Here are lattice parameter b and lattice parameter a for 10 crystals of space group Ama2 that contain sulfur. None of these are measured. They were calculated with PET-OMat-S in UPET 0.3.1.

| crystal | b (Å) | a (Å) |
|---|---|---|
| CuAgHgGeS4 | 7.93 | 8.291 |
| In2CdS4 | 8.21 | 8.203 |
| Zn4TeSe2S | 8.18 | 8.175 |
| AgGaS2 | 8.13 | 8.059 |
| ZnIn2S4 | 7.89 | 7.895 |
| ZnCu2GeS4 | 7.56 | 7.764 |
| Cu2ZnSnS4 | 7.80 | 7.730 |
| TiZnCu2Se2S2 | 7.75 | 7.724 |
| LiGa2CuS4 | 7.69 | 7.611 |
| CdCu2SiS4 | 7.51 | 7.577 |

The lattice parameter a ranges from 7.577 Å for CdCu2SiS4 to 8.291 Å for CuAgHgGeS4. Lattice parameter b and lattice parameter a tend to go together. Where the lattice parameter b is larger, the lattice parameter a is usually larger too. Zn4TeSe2S and CuAgHgGeS4 are one exception. The lattice parameter b of Zn4TeSe2S is larger (8.18 Å against 7.93 Å). But its lattice parameter a is smaller (8.175 Å against 8.291 Å). Consider the 6 crystals that contain copper. On average their lattice parameter a is 7.783 Å. The remaining crystals average 8.083 Å.